## Crystals that contain cadmium and their bulk modulus, mean nearest-neighbour distance and Debye temperature

AM05 calculations performed in VASP provide the bulk modulus, mean nearest-neighbour distance and Debye temperature of the 8 crystals that contain cadmium collected here.

```
crystal      structure  bulk modulus (GPa)  mean nearest-neighbour distance (Å)  elastic Debye temperature (K)
Zn3CdTe4         P-43m               44.80                                 2.67                         204.03
Cd2PbSe2S        P-3m1               65.08                                 2.82                         223.65
CdSe       zinc blende               49.30                                 2.65                         185.72
CdS        zinc blende               58.48                                 2.54                         226.87
CdTe       zinc blende               38.72                                 2.82                         162.37
CdHg3Te4         P-43m               38.76                                 2.83                         144.34
Cd2SeS           P-4m2               54.04                                 2.57                         204.95
CdS           wurtzite               58.78                                 2.53                         224.94
```

The highest bulk modulus in the table belongs to Cd2PbSe2S (65.08 GPa), the lowest bulk modulus to CdTe (38.72 GPa). A higher Debye temperature is, for most entries, accompanied by a higher bulk modulus. The trend does not hold for CdS (zinc blende) and Cd2PbSe2S. Although the Debye temperature of CdS (zinc blende), 226.87 K, is higher than that of Cd2PbSe2S, 223.65 K, the bulk modulus of CdS (zinc blende) (58.48 GPa) is lower than that of Cd2PbSe2S (65.08 GPa).